**Transverse speed of sound and density in a set of crystals that contain zinc**

All values in the table are calculated results: the transverse speed of sound and density of 9 crystals that contain zinc, obtained with PET-MAD-S 1.6 in UPET 0.3.1.

```
crystal	structure	transverse speed of sound (km/s)	density (g/cm³)
ZnBeS2	P3m1	3.66	3.38
ZnAl4Pd	R-3m	3.39	4.48
Zn2Cu2SiSn3P8	C2	2.77	4.41
Zn6TeSe3S2	Pm	2.44	5.04
MgZn3Se4	P-43m	2.35	4.72
Mg3ZnSe4	P-43m	2.32	3.71
CaZn2BiP	Pmmm	2.20	5.84
ZnHgS2	P6_3mc	1.83	6.04
ZnCdHgSe3	P3m1	1.68	6.31
```

When we compare the transverse speed of sound with the density, we see that a higher transverse speed of sound usually comes with a lower density. This does not hold for ZnAl4Pd and Mg3ZnSe4, though: the transverse speed of sound of ZnAl4Pd is higher (3.39 km/s compared with 2.32 km/s), yet its density is higher than that of Mg3ZnSe4 (4.48 g/cm³ compared with 3.71 g/cm³).